Using VASP with LDA, the distance to the site's neighbours and change in volume per atom were calculated for 14 nitrogen-doped crystals, and the results are collected below.

| crystal | crystal structure | defect | mean distance to neighbours (Å) | change in volume (%) |
|---|---|---|---|---|
| LiAlC2O6 | R-3 | N-doped, cell of 40 atoms | 1.30 | 0.7 |
| BeCdSeS | R3m | N-doped, cell of 28 atoms | 1.58 | -3.4 |
| Li2Si2O5 | Ccc2 | N-doped, cell of 36 atoms | 1.68 | 0.6 |
| SiC | R3m | N-doped, cell of 40 atoms | 1.91 | -0.5 |
| Si4SnC5 | P3m1 | N-doped, cell of 40 atoms | 1.95 | -0.5 |
| Ag2O | Pn-3m | N-doped, cell of 24 atoms | 1.96 | -0.8 |
| Al3As2P | I-4m2 | N-doped, cell of 30 atoms | 1.98 | -4.4 |
| GaAlP2 | P3m1 | N-doped, cell of 36 atoms | 2.02 | -2.9 |
| Mg2TiO4 | P4_122 | N-doped, cell of 28 atoms | 2.06 | 0.9 |
| ZrTi2Pb3O9 | Pmm2 | N-doped, cell of 30 atoms | 2.07 | 1.2 |
| Ga2InAsP2 | P3m1 | N-doped, cell of 24 atoms | 2.07 | -4.1 |
| Hf2SnC | P6_3/mmc | N-doped, cell of 32 atoms | 2.24 | -0.7 |
| LaSe | rock salt | N-doped, cell of 32 atoms | 2.67 | -1.9 |
| La3YO6 | P3m1 | N-doped, cell of 30 atoms | 2.69 | 0.6 |

No clear relation between change in volume per atom and distance to the site's neighbours is evident in this table. In terms of change in volume per atom, N-doped ZrTi2Pb3O9 (1.2 %) and N-doped Al3As2P (-4.4 %) mark the two ends of the range.